## Calculated defect formation energy and maximum shift of a host atom of point defects in crystals that contain silver

The table below gives defect formation energy and maximum shift of a host atom for 7 point defects in crystals that contain silver. All values were obtained from MACE-MPA-0 calculations carried out in MACE.

| crystal | crystal structure | defect | defect formation energy (eV) | max. shift of a host atom (Å) |
|---|---|---|---|---|
| AgAu | R-3m | Ag-on-Au antisite, cell of 32 atoms | −0.090 | 0.0 |
| LiAg2 | CdI2 type | Li-on-Ag antisite, cell of 27 atoms | −0.468 | 0.0 |
| LiAg2Sn | Heusler | Li-on-Ag antisite, cell of 32 atoms | −0.543 | 0.0 |
| CuAg2Mo2 | I4mm | Ag-on-Cu antisite, cell of 25 atoms | 0.522 | 0.1 |
| Al3Ag | C2/m | Al vacancy (next to 4 Ag and 8 Al), cell of 35 atoms | 0.239 | 0.1 |
| Ag2Te | P2_1/c | Ag vacancy (8-fold site), cell of 23 atoms | −0.030 | 0.2 |
| Ag5SnPbO6 | P312 | Pb interstitial, cell of 27 atoms | 1.262 | 1.5 |

As a rule, though not without exceptions, the crystals with the larger maximum shifts of a host atom also show the higher defect formation energies. An example that departs from the trend is the Ag vacancy in Ag2Te. Its maximum shift of a host atom of 0.2 Å lies above the 0.1 Å of the Ag-on-Cu antisite in CuAg2Mo2, yet its defect formation energy is lower: −0.030 eV against 0.522 eV. The values of the defect formation energy span a range between the Li-on-Ag antisite in LiAg2Sn, at −0.543 eV, and the Pb interstitial in Ag5SnPbO6, at 1.262 eV.

The defects are neutral, and their energies are given for atoms exchanged with the pure elements.